# Surface energy, density of states near the Fermi level and work function of films with (001) faces

All values in the table are calculated. They cover the surface energy, density of states near the Fermi level and work function of 13 films with (001) faces and come from PBEsol runs in Quantum ESPRESSO.

<table>
<tr><th>crystal</th><th>crystal structure</th><th>film</th><th>surface energy (J/m²)</th><th>DOS within 0.2 eV of the Fermi level (states/eV per atom)</th><th>work function (eV)</th></tr>
<tr><td>Pd(001)</td><td>Fd-3m</td><td>4.8 Å</td><td>1.8</td><td>1.938</td><td>5.01</td></tr>
<tr><td>Pt(001)</td><td>fcc</td><td>13.7 Å</td><td>2.3</td><td>1.886</td><td>5.79</td></tr>
<tr><td>ReMo2(001)</td><td>Fmmm</td><td>6.6 Å</td><td>3.3</td><td>1.207</td><td>4.82</td></tr>
<tr><td>NiS(001)</td><td>rock salt</td><td>14.0 Å</td><td>0.4</td><td>0.790</td><td>5.25</td></tr>
<tr><td>V4GaS8(001)</td><td>F-43m</td><td>14.3 Å</td><td>0.4</td><td>0.603</td><td>5.18</td></tr>
<tr><td>Ti2WGe6(001)</td><td>C222</td><td>20.1 Å</td><td>1.7</td><td>0.521</td><td>3.99</td></tr>
<tr><td>HfMoSi(001)</td><td>Pnma</td><td>16.3 Å</td><td>2.7</td><td>0.507</td><td>4.34</td></tr>
<tr><td>Ga2Cu(001)</td><td>P4/mmm</td><td>5.8 Å</td><td>1.0</td><td>0.494</td><td>4.47</td></tr>
<tr><td>RuO2(001)</td><td>rutile</td><td>9.3 Å</td><td>2.0</td><td>0.434</td><td>4.40</td></tr>
<tr><td>Zr2Ti3N5(001)</td><td>C2/m</td><td>4.9 Å</td><td>2.2</td><td>0.416</td><td>2.35</td></tr>
<tr><td>NiSi(001)</td><td>P2_13</td><td>6.7 Å</td><td>1.1</td><td>0.371</td><td>4.68</td></tr>
<tr><td>ZrN(001)</td><td>rock salt</td><td>13.7 Å</td><td>1.6</td><td>0.298</td><td>2.36</td></tr>
<tr><td>YSb(001)</td><td>rock salt</td><td>18.3 Å</td><td>0.6</td><td>0.125</td><td>4.25</td></tr>
</table>

On the whole, the density of states near the Fermi level is higher where the work function is larger. The tendency does not hold for NiSi(001) against Ti2WGe6(001): the work function is larger for NiSi(001) (4.68 eV against 3.99 eV), whereas its density of states near the Fermi level is lower (0.371 states/eV per atom against 0.521 states/eV per atom). A second case of this kind involves YSb(001) and Zr2Ti3N5(001): with a work function of 4.25 eV against 2.35 eV, YSb(001) has the larger work function of the two, but a density of states near the Fermi level of 0.125 states/eV per atom, which is lower than the 0.416 states/eV per atom found for Zr2Ti3N5(001). The highest density of states near the Fermi level belongs to Pd(001) (1.938 states/eV per atom), the lowest density of states near the Fermi level to YSb(001) (0.125 states/eV per atom).